Crystals of space group I-4m2 that contain phosphorus: shear modulus and maximum zone-centre phonon frequency without LO shift

This page collects calculated shear modulus and maximum zone-centre phonon frequency without LO shift for 7 crystals of space group I-4m2 that contain phosphorus. The calculations used r2SCAN in VASP.

| crystal | shear modulus (GPa) | max. phonon at Γ, no LO shift (cm⁻¹) |
|---|---|---|
| Al3P2N | 63.7 | 556 |
| Ga3As2P | 51.1 | 355 |
| Al3As2P | 47.4 | 435 |
| AlIn4P5 | 37.5 | 414 |
| In3AsP2 | 32.6 | 321 |
| In3As2P | 30.8 | 303 |
| GaIn2Sb2P | 29.6 | 288 |

Al3P2N has the highest shear modulus here (63.7 GPa). GaIn2Sb2P has the lowest (29.6 GPa). Where the shear modulus is higher, the maximum zone-centre phonon frequency without LO shift is usually higher too. An example against the trend: Ga3As2P has a shear modulus of 51.1 GPa, Al3As2P one of 47.4 GPa. The maximum zone-centre phonon frequency without LO shift of Ga3As2P is 355 cm⁻¹, which is lower than 435 cm⁻¹ for Al3As2P. In the series Al3As2P 47.4 GPa, Ga3As2P 51.1 GPa, In3As2P 30.8 GPa, the shear modulus shows no steady trend.